The table gives lattice parameter a, bulk modulus and refractive index of 8 crystals of space group Pmmn. These are calculated values, obtained with PBE+D3(BJ) in VASP 6.6.1.

| crystal | a (Å) | bulk modulus (GPa) | long-wavelength refractive index |
|---|---|---|---|
| AlOF | 2.86 | 71.18 | 1.57 |
| AlHO2 | 2.90 | 86.15 | 1.70 |
| AlClO | 3.15 | 48.84 | 1.75 |
| AlIO | 3.50 | 47.95 | 2.15 |
| ZrNCl | 3.53 | 42.37 | 2.34 |
| V2O5 | 3.55 | 65.51 | 2.36 |
| ZrBrN | 3.60 | 40.15 | 2.41 |
| GaSBr | 3.54 | 27.48 | 2.52 |

The refractive index of GaSBr is the highest in the set (2.52). The refractive index of AlOF is the lowest (1.57). Crystals with a higher refractive index mostly have a larger lattice parameter a as well. GaSBr and V2O5 do not fit. With 2.52 against 2.36, GaSBr has the higher refractive index. Its lattice parameter a, 3.54 Å, is nonetheless smaller than that of V2O5, 3.55 Å. For crystals that contain aluminium (4 of them), the average refractive index is 1.79. For the others it is 2.41.